The numbers below are calculated, not measured: minimum optical phonon frequency, maximum zone-centre phonon frequency without LO shift and mean nearest-neighbour distance for 13 crystals that contain indium, obtained with PBEsol in VASP 6.6.1.

<table>
<tr><th>crystal</th><th>structure</th><th>min. optical phonon at Γ (cm⁻¹)</th><th>max. phonon at Γ, no LO shift (cm⁻¹)</th><th>mean nearest-neighbour distance (Å)</th></tr>
<tr><td>In2CoCu</td><td>Heusler</td><td>108</td><td>174</td><td>2.7111</td></tr>
<tr><td>In2Te5</td><td>I4/m</td><td>39</td><td>187</td><td>2.8562</td></tr>
<tr><td>In2Cu2Au</td><td>P3m1</td><td>63</td><td>215</td><td>2.5889</td></tr>
<tr><td>Ti3In</td><td>Cu3Au type</td><td>161</td><td>247</td><td>2.9040</td></tr>
<tr><td>La3InN</td><td>Pm-3m</td><td>79</td><td>313</td><td>2.7416</td></tr>
<tr><td>AlGa2InSb4</td><td>R3m</td><td>30</td><td>316</td><td>2.6723</td></tr>
<tr><td>GaIn3AsN3</td><td>P3m1</td><td>28</td><td>546</td><td>2.1865</td></tr>
<tr><td>ScAlIn2N4</td><td>I-4m2</td><td>-164</td><td>557</td><td>2.1401</td></tr>
<tr><td>Y2ScInN4</td><td>P4mm</td><td>31</td><td>605</td><td>2.2766</td></tr>
<tr><td>ScGaIn2N4</td><td>P3m1</td><td>65</td><td>651</td><td>2.0526</td></tr>
<tr><td>Y3Al2InN6</td><td>P31m</td><td>116</td><td>682</td><td>2.0210</td></tr>
<tr><td>InB2SbP2</td><td>P3m1</td><td>58</td><td>699</td><td>2.1533</td></tr>
<tr><td>Mn2InB2</td><td>Cmmm</td><td>97</td><td>931</td><td>2.0617</td></tr>
</table>

The largest mean nearest-neighbour distance in the table belongs to Ti3In (2.9040 Å). The smallest belongs to Y3Al2InN6 (2.0210 Å). Looking down the columns, crystals with a higher maximum zone-centre phonon frequency without LO shift usually show a smaller mean nearest-neighbour distance. Compare Ti3In with In2CoCu. Although Ti3In has the higher maximum zone-centre phonon frequency without LO shift, 247 cm⁻¹ against 174 cm⁻¹, its mean nearest-neighbour distance of 2.9040 Å is larger than that of In2CoCu, 2.7111 Å. Keep in mind that a negative value among these phonon frequencies marks an imaginary frequency. When one shows up, the structure is not stable in this form.